## Calculated mean nearest-neighbour distance and work function of sheets that contain selenium

Here are the calculated mean nearest-neighbour distance and work function of 10 sheets that contain selenium. Method: PBE+D3(BJ), run in VASP 6.6.1.

```
crystal,form,mean nearest-neighbour distance (Å),work function (eV)
Ta2PdSe2S4,single layer,2.435,5.488
TaMoSe2S2,single layer,2.469,5.634
Nb3Se2S4,single layer,2.497,5.814
VPt3Se8,single layer,2.514,5.261
TiSe2,"turned 180°, Se over Se",2.544,5.316
TaSnSe2S2,single layer,2.557,5.318
GeSe2,single layer,2.571,5.530
ZrSnSe3S,single layer,2.621,5.846
Zr2Sn2Se7S,single layer,2.652,5.830
GaTlTeSe,2 layers,2.663,4.558
```

Sorted by work function, the crystals show no clear pattern in mean nearest-neighbour distance. Of all crystals here, GaTlTeSe has the largest mean nearest-neighbour distance (2.663 Å) and Ta2PdSe2S4 the smallest mean nearest-neighbour distance (2.435 Å).